# Net spin moment per atom and work function of films with (11-20) faces

Below are 13 films with (11-20) faces with their net spin moment per atom and work function. All values were calculated in SIESTA 5.4.2 at the PBE level. These calculations use geometries relaxed earlier with PBEsol.

```
crystal          crystal structure   film  net moment per atom (μB)  work function (eV)
NiPd(11-20)                   R-3m  9.3 Å                       0.5                 4.3
NiCu3(11-20)                  R-3m  3.7 Å                       0.1                 4.3
TiCrSe2(11-20)               P-3m1  5.4 Å                       1.1                 4.1
Cr3Te2Se(11-20)              P-6m2  7.6 Å                       2.0                 4.2
CrAgS2(11-20)                  R3m  3.5 Å                       0.8                 4.8
Co3Ge2(11-20)                P-6m2  3.9 Å                       0.6                 4.6
Sc2V(11-20)                  P-6m2  7.0 Å                       0.6                 3.1
Co2Ni2Pt(11-20)                R3m  3.9 Å                       1.1                 4.3
FePd(11-20)                   R-3m  4.0 Å                       1.7                 4.3
CoRh(11-20)                   R-3m  6.5 Å                       1.3                 4.1
TaCo2Cu(11-20)                P3m1  4.0 Å                       0.8                 3.6
CrCuS2(11-20)                  R3m  3.5 Å                       0.8                 4.7
MgNiO2(11-20)                 R-3m  8.9 Å                       0.4                 3.7
```

Sorting by net spin moment per atom does not put the work function in any recognisable order. Averaged over the 4 crystals that contain chromium, the work function is 4.5 eV. The remaining crystals average 4.0 eV. CrAgS2(11-20) has the largest work function, at 4.8 eV. Sc2V(11-20) has the smallest, at 3.1 eV.